For 13 crystals of space group I4/mmm that contain sulfur, I calculated the formation energy, bulk modulus and mean nearest-neighbour distance with MACE-MPA-0 in MACE, and the results are in the table below.

| crystal | formation energy (eV/atom) | bulk modulus (GPa) | mean nearest-neighbour distance (Å) |
|---|---|---|---|
| CdFe4P4S | 0.10 | 47.66 | 2.216 |
| Ta2S5 | -0.51 | 62.14 | 2.330 |
| Nb2S5 | -0.41 | 48.78 | 2.352 |
| Ti4CdP4S | -0.66 | 64.46 | 2.428 |
| Ba2Ti2S5O | -1.89 | 76.53 | 2.463 |
| NaAgS | -0.63 | 25.10 | 2.497 |
| Ce2CuS4 | -1.40 | 71.14 | 2.517 |
| Ba2Hf2S5O | -2.08 | 76.17 | 2.544 |
| La2NiS4 | -1.54 | 77.36 | 2.622 |
| Ge3Te2S | -0.09 | 52.79 | 2.804 |
| Sn3Te2S | -0.31 | 41.21 | 2.999 |
| Pb5Se4S | -0.57 | 44.44 | 3.062 |
| Pb3Te2S | -0.43 | 38.37 | 3.095 |

On the whole, the formation energy falls as the bulk modulus rises in this table. Ge3Te2S and NaAgS go the other way. The bulk modulus is 52.79 GPa for Ge3Te2S and 25.10 GPa for NaAgS, so higher for Ge3Te2S, but the formation energy of Ge3Te2S is higher, -0.09 eV/atom against -0.63 eV/atom. The highest bulk modulus belongs to La2NiS4 (77.36 GPa), while NaAgS has the lowest (25.10 GPa). In the series Ge3Te2S 52.79 GPa, Sn3Te2S 41.21 GPa, Pb3Te2S 38.37 GPa, only one element changes, moving down its group, and the bulk modulus goes down every time.